The table lists 12 crystals of space group Pmn2_1. For each, it gives the density, effective hole mass, minimum direct gap and Debye temperature. The values were calculated with PBEsol in VASP.

| crystal | density (g/cm³) | hole mass (mₑ) | minimum direct gap (eV) | elastic Debye temperature (K) |
|---|---|---|---|---|
| SiCN2 | 3.162 | 0.55 | 2.280 | 1057.4 |
| LiAgH2 | 4.775 | 0.36 | 1.764 | 334.3 |
| RbNaLi2O2 | 2.720 | 1.80 | 1.641 | 319.1 |
| ScInN2 | 5.257 | 1.09 | 1.592 | 402.4 |
| GaAlP2 | 3.248 | 0.27 | 1.429 | 466.1 |
| In2PBr | 5.309 | 0.39 | 1.079 | 181.0 |
| GaInSe2 | 5.994 | 0.45 | 1.074 | 224.2 |
| FeSeS | 6.393 | 0.74 | 1.030 | 577.2 |
| LiBiTeSe | 6.545 | 0.58 | 1.023 | 166.9 |
| Ga2AsCl | 3.989 | 0.62 | 0.974 | 180.8 |
| Zn2TeSe | 5.583 | 0.21 | 0.790 | 242.5 |
| FePI | 6.808 | 0.54 | 0.752 | 411.3 |

We looked for a link between minimum direct gap and effective hole mass. The table showed none that was clear.